Mean nearest-neighbour distance and net spin moment per atom computed for crystals of space group I4/mmm

Calculated values of mean nearest-neighbour distance and net spin moment per atom for 10 crystals of space group I4/mmm follow. Method: PBEsol, program: SIESTA. Unlike the other columns, mean atomic mass follows directly from the formula.

| crystal | mean atomic mass (u) | mean nearest-neighbour distance (Å) | net moment per atom (μB) |
|---|---|---|---|
| K2NiF4 | 30 | 2.176 | 0.3 |
| CrN | 33 | 2.038 | 0.0 |
| Sr2CdFeO4 | 51 | 2.118 | 0.4 |
| Sr3Mn2Br2O5 | 51 | 2.303 | 0.7 |
| Fe | 56 | 2.387 | 0.0 |
| FeNi3 | 58 | 2.465 | 1.1 |
| CsMn2P2 | 61 | 2.517 | 0.7 |
| Cs2NiO2 | 71 | 2.237 | 0.4 |
| SrFeSnBi | 118 | 2.952 | 0.0 |
| TiAu2 | 147 | 2.779 | 0.1 |

The mean nearest-neighbour distance ranges from 2.038 Å for CrN to 2.952 Å for SrFeSnBi. As a rule, the entries with higher mean atomic masses also show larger mean nearest-neighbour distances. Counterexample: Cs2NiO2, mean atomic mass 71 u, mean nearest-neighbour distance 2.237 Å, against Fe, mean atomic mass 56 u, mean nearest-neighbour distance 2.387 Å. The mean atomic mass is higher for Cs2NiO2, the mean nearest-neighbour distance smaller.